A table of maximum gap near the Fermi level, distance to the site's neighbours and change in volume per atom for point defects in crystals that contain sulfur

We calculated the maximum gap near the Fermi level, distance to the site's neighbours and change in volume per atom for 9 point defects in crystals that contain sulfur and collected the results in the table below. The method was HSE06, and the program was VASP 6.6.1.

```
crystal,crystal structure,defect,max. gap near the Fermi level (eV),mean distance to neighbours (Å),change in volume (%)
SnS,Pnma,"Zr-doped, cell of 32 atoms",0.8,2.50,-1.142
CdS,zinc blende,3.7% I,2.0,2.97,2.065
ZnHgSeS,Cm,"12.5% Au, −3% biaxial strain in the (10-10) plane",0.8,2.54,0.820
RhSbS,P2_13,12.5% Cl,1.1,2.56,1.396
SiS2,I-42d,"Ge-doped, cell of 48 atoms",4.2,2.22,0.551
HgS,zinc blende,6.25% Pb,0.8,2.81,2.417
Cd4Te3S,Pmm2,"Cl-doped, cell of 32 atoms",1.2,2.89,2.185
AlAgS2,I-42d,"O-doped, cell of 32 atoms",3.0,2.50,-1.177
ZnS,P6_3mc,"Hg-doped, cell of 32 atoms",3.0,2.51,1.758
```

The distance to the site's neighbours and the change in volume per atom tended to move together. Crystals whose distance to the site's neighbours was larger mostly had a change in volume per atom that was larger. The trend breaks for CdS with 3.7% I and HgS with 6.25% Pb. Although the distance to the site's neighbours of CdS with 3.7% I is larger (2.97 Å, compared with 2.81 Å for HgS with 6.25% Pb), the change in volume per atom of CdS with 3.7% I is smaller (2.065 %, compared with 2.417 %).